Below you'll find the entropy at 298 K, Poisson's ratio and elastic constant C44 of 9 crystals of space group R-3m that contain selenium. Everything was calculated in UPET 0.3.1 at the PET-OMAD-S level.

```
crystal  entropy at 298 K (J/(K·mol of atoms))  Poisson's ratio  C44 (GPa)
NaYSe2                                    37.8             0.23      21.74
KYSe2                                     39.1             0.24      24.87
RbScSe2                                   39.5             0.25      27.01
NaInSe2                                   40.3             0.26      22.67
YTlSe2                                    46.3             0.27      26.15
MgCdSe2                                   40.1             0.28      35.13
TlBiSe2                                   51.6             0.29      28.97
CdPbSe2                                   48.1             0.32      28.97
CdSnSe2                                   46.5             0.33      29.07
```

- MgCdSe2 has the highest elastic constant C44 here, 35.13 GPa. At the other end is NaYSe2, with 21.74 GPa.
- There's a general trend here: the higher the Poisson's ratio, the higher the elastic constant C44, more or less.
- CdPbSe2 and MgCdSe2 don't follow the trend. The Poisson's ratio of CdPbSe2 is 0.32, that of MgCdSe2 0.28, yet CdPbSe2 has the lower elastic constant C44: 28.97 GPa against 35.13 GPa.
- Averaged over the 3 crystals that contain cadmium, elastic constant C44 comes to 31.06 GPa. For all the others it's 25.23 GPa.